We calculated the band gap, density, lattice parameter a and effective electron mass of 6 crystals of space group P31m that contain oxygen with PBEsol, using the unnamed code, and collected the results in the table below.

```
crystal,band gap (eV),density (g/cm³),a (Å),electron mass (mₑ)
Na6S5O,0.852,2.10,7.431,0.35
K3As5O9,2.989,3.10,8.297,0.66
Rb3As5O9,3.011,3.66,8.346,0.63
Cs3As5O9,3.106,4.04,8.473,0.60
Mg2Zn3CdO6,1.196,5.05,5.732,0.21
MgZn3Cd2O6,0.623,5.71,5.798,0.13
```

In general, a larger lattice parameter a went together with a larger band gap, although not in every case. The comparison of Na6S5O with Mg2Zn3CdO6 ran counter to this: a lattice parameter a of 7.431 Å against 5.732 Å came with a band gap of 0.852 eV against 1.196 eV, so the band gap of Na6S5O was smaller. Along the series K3As5O9 8.297 Å, Rb3As5O9 8.346 Å, Cs3As5O9 8.473 Å, in which one element was replaced by the next one down its group, the lattice parameter a rose at every step.